## Summary of maximum zone-centre phonon frequency without LO shift, volume per atom and band gap across crystals that contain copper

Calculated maximum zone-centre phonon frequency without LO shift, volume per atom and band gap for 6 crystals that contain copper are tabulated here. Method: PBEsol+U, program: SIESTA.

```
crystal             max. phonon at Γ, no LO shift (cm⁻¹)  volume per atom (Å³)  band gap (eV)
GaInCu2O4 (P-3m1)                                    715                  12.5            0.5
GaIn2Cu3O6 (P-3m1)                                   719                  13.0            0.4
ScIn2Cu3O6 (P-3m1)                                   719                  13.5            0.6
Cu2PbO2 (I4_1/amd)                                   595                  14.6            0.9
CuInS2 (P6_3/mmc)                                    442                  22.6            1.1
InCuSe2 (P6_3/mmc)                                   328                  26.2            0.3
```

The volume per atom tends to fall as the maximum zone-centre phonon frequency without LO shift rises, with some exceptions. The comparison between ScIn2Cu3O6 and GaInCu2O4 breaks the pattern. The maximum zone-centre phonon frequency without LO shift is 719 cm⁻¹ for ScIn2Cu3O6 and 715 cm⁻¹ for GaInCu2O4, but the volume per atom of ScIn2Cu3O6, 13.5 Å³, is larger than the 12.5 Å³ found for GaInCu2O4. Calculations like these leave open whether each crystal can be made. A few have never existed outside of paper.